For 19 crystals that contain zirconium we calculated the density and volume per atom with PBE, running the unnamed code, and the results are summarised below. Note on the columns: the mean atomic mass is taken from the formula, not calculated.

\begin{tabular}{lrrr}
\hline
crystal & mean atomic mass (u) & density (g/cm³) & volume per atom (Å³) \\
\hline
Zr2W (rutile) & 122.1 & 8.1 & 25.1 \\
ZrHf2C3 (C2/m) & 80.7 & 10.5 & 12.7 \\
Zr4Cl (Pm-3m) & 80.1 & 5.9 & 22.5 \\
ZrAs3 (Cu3Au type) & 79.0 & 6.8 & 19.3 \\
Zr3Cl (Cu3Au type) & 77.3 & 5.9 & 21.6 \\
ZrPb2O5 (Pmmn) & 73.2 & 7.0 & 17.3 \\
Zr3S2 (R32) & 67.6 & 5.6 & 20.2 \\
ZrSb2S4 (I4/mmm) & 66.1 & 4.6 & 23.7 \\
Zr2B (F-43m) & 64.4 & 5.3 & 20.0 \\
ZrS (rock salt) & 61.6 & 5.7 & 17.9 \\
Zr2SF (P4/mmm) & 58.4 & 6.2 & 15.8 \\
RbZrO2 (P-3m1) & 52.2 & 5.5 & 15.7 \\
Zr2CrO3 (P6/mmm) & 47.1 & 5.7 & 13.7 \\
ZrO2 (P4\_2/nmc) & 41.1 & 5.9 & 11.6 \\
ZrB2 (P4\_2/nnm) & 37.6 & 3.5 & 17.8 \\
Zr2H3 (P-6m2) & 37.1 & 5.4 & 11.5 \\
ZrSi2O6 (P-3m1) & 27.0 & 4.9 & 9.2 \\
ZrSi3O8 (C2) & 25.3 & 2.3 & 18.3 \\
ZrH5 (Cm) & 16.0 & 4.0 & 6.7 \\
\hline
\end{tabular}

The volume per atom ranges from 6.7 Å³ for ZrH5 to 25.1 Å³ for Zr2W. On the whole, the volume per atom is larger where the mean atomic mass is higher. The tendency does not hold for ZrHf2C3 against Zr2B: the mean atomic mass is higher for ZrHf2C3 (80.7 u against 64.4 u), whereas its volume per atom is smaller (12.7 Å³ against 20.0 Å³). ZrHf2C3 and Zr4Cl are close in mean atomic mass, 80.7 u against 80.1 u, but not in volume per atom, 12.7 Å³ against 22.5 Å³.